Calculated values of densities of states near the Fermi level for a set of crystals that contain tantalum

This table collects 13 crystals that contain tantalum. Their densities of states near the Fermi level were calculated with Quantum ESPRESSO 7.5 at the LDA level. Before these calculations, the crystal structures had been relaxed with PBEsol. The mean atomic mass is not a calculated result. It follows directly from the formula.

| crystal | structure | mean atomic mass (u) | DOS within 0.2 eV of the Fermi level (states/eV per atom) |
|---|---|---|---|
| TaNbVN3 | Amm2 | 61.14 | 0.15 |
| ZrTaC2 | R-3m | 74.05 | 0.29 |
| TaNbSi3C5 | P3m1 | 41.82 | 0.38 |
| Ba2TaOsO6 | P4/mmm | 74.18 | 0.39 |
| TaPbSe2 | P-6m2 | 136.52 | 0.42 |
| TaNbC2 | P-3m1 | 74.47 | 0.45 |
| TaNbO4 | Cmmm | 56.31 | 0.47 |
| TaVS5 | I4mm | 56.03 | 0.58 |
| TaVH | Cm | 77.63 | 0.62 |
| Ta4W3 | R3m | 182.19 | 0.89 |
| Ta2W | Fmmm | 181.91 | 0.91 |
| Zr2TaC | P6_3/mmc | 93.85 | 0.91 |
| Hf3Ta2 | P3m1 | 179.47 | 1.36 |

- At the upper end of the density of states near the Fermi level range is Hf3Ta2, with 1.36 states/eV per atom. At the lower end is TaNbVN3, with 0.15 states/eV per atom.
- On the whole, mean atomic mass and density of states near the Fermi level rise together here: a higher mean atomic mass usually comes with a higher density of states near the Fermi level.
- One exception is Ba2TaOsO6. Its mean atomic mass is higher than that of TaVS5 (74.18 u against 56.03 u), yet its density of states near the Fermi level is lower (0.39 states/eV per atom against 0.58 states/eV per atom).
- Grouping the rows helps here: the crystals that contain niobium, 4 in all, have a mean density of states near the Fermi level of 0.36 states/eV per atom, and the others have a mean of 0.71 states/eV per atom.